**Table of elastic constant C12 and elastic constant C11 for elemental crystals**

Here we collect 9 elemental crystals. For each, the elastic constant C12 and elastic constant C11 were calculated with Tersoff, using LAMMPS.

```
crystal        C12 (GPa)  C11 (GPa)
Ge (P4_32_12)       36.9         88
Ge (R-3)            48.0        127
Ge (I4/mmm)         43.3        128
Ge (diamond)        44.6        138
Si (I4/mmm)         55.0        141
Si (R-3)            66.1        156
Ge (P6_3/mmc)       39.4        157
C (R-3)            123.6        807
C (diamond)        125.2       1088
```

The elastic constant C11 ranges from 88 GPa for Ge (P4_32_12) up to 1088 GPa for C (diamond). There is a general tendency for the elastic constant C11 to be higher in crystals whose elastic constant C12 is higher. An exception appears with Ge (R-3) and Ge (P6_3/mmc). The elastic constant C11 of Ge (R-3) is lower (127 GPa, against 157 GPa for Ge (P6_3/mmc)), even though Ge (R-3) has the higher elastic constant C12 (48.0 GPa, against 39.4 GPa). For the 5 crystals that contain germanium, the mean elastic constant C11 comes to 128 GPa. The remaining crystals average 548 GPa.